The table below gives the ionisation energy, band gap and electron affinity for 10 films that contain scandium. All values were obtained from PW91 calculations carried out in SIESTA. The geometries underlying these results were relaxed with PBE in a preceding step.

<table>
<tr><th>crystal</th><th>crystal structure</th><th>film</th><th>ionisation energy (eV)</th><th>band gap (eV)</th><th>electron affinity (eV)</th></tr>
<tr><td>Sc2Se3(010)</td><td>Pnma</td><td>3.8 Å</td><td>6.195</td><td>2.14</td><td>4.058</td></tr>
<tr><td>ScAlInN3(11-20)</td><td>P3m1</td><td>9.4 Å</td><td>4.385</td><td>0.40</td><td>3.990</td></tr>
<tr><td>Sc2GaN3(10-10)</td><td>P-3m1</td><td>5.5 Å</td><td>5.214</td><td>2.04</td><td>3.177</td></tr>
<tr><td>Sc3Al2InN6(11-20)</td><td>–</td><td>9 Å, In at the surface</td><td>3.600</td><td>0.48</td><td>3.123</td></tr>
<tr><td>Sc3AlN4(11-20)</td><td>R-3m</td><td>7.8 Å</td><td>3.155</td><td>0.24</td><td>2.913</td></tr>
<tr><td>Sc3Al2GaN6(11-20)</td><td>–</td><td>9 Å, Ga at the surface</td><td>3.750</td><td>0.97</td><td>2.777</td></tr>
<tr><td>Sc3Al2BN6(11-20)</td><td>–</td><td>9 Å, B at the surface</td><td>3.509</td><td>0.79</td><td>2.720</td></tr>
<tr><td>ScAlN2(11-20)</td><td>–</td><td>9 Å, Al at the surface</td><td>3.670</td><td>0.95</td><td>2.718</td></tr>
<tr><td>ScN(001)</td><td>rock salt</td><td>4.5 Å</td><td>3.131</td><td>0.49</td><td>2.641</td></tr>
<tr><td>YScInN3(010)</td><td>Imm2</td><td>7.1 Å</td><td>3.762</td><td>1.19</td><td>2.569</td></tr>
</table>

The largest band gap in the table belongs to Sc2Se3(010) (2.14 eV) and the smallest band gap to Sc3AlN4(11-20) (0.24 eV). For the majority of entries, a crystal whose band gap is larger than that of another also has a higher ionisation energy. Comparing Sc3Al2BN6(11-20) and ScAlInN3(11-20) shows a deviation from this behaviour, since Sc3Al2BN6(11-20) combines a larger band gap (0.79 eV against 0.40 eV) with an ionisation energy that is lower (3.509 eV against 4.385 eV).